## How films with (11-20) faces that contain arsenic differ in surface energy and mean nearest-neighbour distance

The table below lists the surface energy and mean nearest-neighbour distance of 10 films with (11-20) faces that contain arsenic, all calculated with PET-OMat-S in UPET 0.3.1.

```
crystal,crystal structure,film,surface energy (J/m²),mean nearest-neighbour distance (Å)
Al3Ga2AsP4(11-20),R3m,7.9 Å,0.770,2.361
AlInAsP(11-20),R3m,8.2 Å,0.518,2.447
AlAs(11-20),wurtzite,12.1 Å,0.635,2.455
Al2Ga3As5(11-20),R3m,8.0 Å,0.608,2.464
Ni2BiAs(11-20),P-6m2,5.7 Å,0.785,2.465
Ga5Sb2As2P(11-20),R3m,6.2 Å,0.490,2.489
Al4GaSb2As3(11-20),R3m,8.3 Å,0.538,2.509
Al2Ga3Sb2As3(11-20),R3m,6.2 Å,0.533,2.517
Al2GaSb2As(11-20),P3m1,4.3 Å,0.432,2.534
MgSnAs2(11-20),R3m,4.3 Å,0.402,2.562
```

Where the mean nearest-neighbour distance is larger, the surface energy is mostly lower. Ni2BiAs(11-20) and AlInAsP(11-20) go against this tendency. Ni2BiAs(11-20) has the larger mean nearest-neighbour distance (2.465 Å against 2.447 Å), yet its surface energy is higher than that of AlInAsP(11-20): 0.785 J/m² compared with 0.518 J/m².